**Calculated band gap and mean nearest-neighbour distance of crystals that contain bromine**

For each of 7 crystals that contain bromine, the table shows the band gap and mean nearest-neighbour distance. These figures were computed with PBEsol, using GPAW.

```
crystal              band gap (eV)  mean nearest-neighbour distance (Å)
Cs2GePbBr6 (P4/mmm)            0.6                               3.0328
Cs2Ca2BrCl5 (Cmmm)             5.0                               2.9075
RbZnBr3 (P6_3/mmc)             3.0                               2.8149
SrHBr (P4/nmm)                 3.5                               2.7130
CsRbPdBr3Cl3 (C2)              0.5                               2.6567
Cu2AuBr3 (P3m1)                0.0                               2.4253
AlCuBrN (R3m)                  0.0                               2.0503
```

Among these crystals, Cs2GePbBr6 has the largest mean nearest-neighbour distance (3.0328 Å) and AlCuBrN the smallest mean nearest-neighbour distance (2.0503 Å). Crystals with a larger band gap tend to have a larger mean nearest-neighbour distance as well. SrHBr and Cs2GePbBr6 go against this. Although SrHBr has the larger band gap of the two (3.5 eV and 0.6 eV), its mean nearest-neighbour distance of 2.7130 Å is smaller than the 3.0328 Å of Cs2GePbBr6. Such calculations leave open whether every one of these crystals can be made. Some of them exist only on paper.